Table: density of states at the Fermi level, volume per atom and density of states near the Fermi level of elemental crystals

Calculations with PBEsol in Quantum ESPRESSO gave the density of states at the Fermi level, volume per atom and density of states near the Fermi level listed here. The table holds 6 elemental crystals.

| crystal | structure | DOS at the Fermi level (states/eV per atom) | volume per atom (Å³) | DOS within 0.2 eV of the Fermi level (states/eV per atom) |
|---|---|---|---|---|
| Au | fcc | 0.3 | 17.0 | 0.3 |
| Sb | Pm-3m | 0.5 | 28.7 | 0.5 |
| Fe | bcc | 1.0 | 10.9 | 0.9 |
| Co | fcc | 1.2 | 10.4 | 1.1 |
| Nb | fcc | 1.5 | 18.1 | 1.5 |
| Ti | bcc | 2.1 | 16.5 | 2.2 |

The highest density of states near the Fermi level in the table belongs to Ti. The lowest belongs to Au. Rank the crystals by density of states near the Fermi level. Then rank them by density of states at the Fermi level. The two rankings match completely.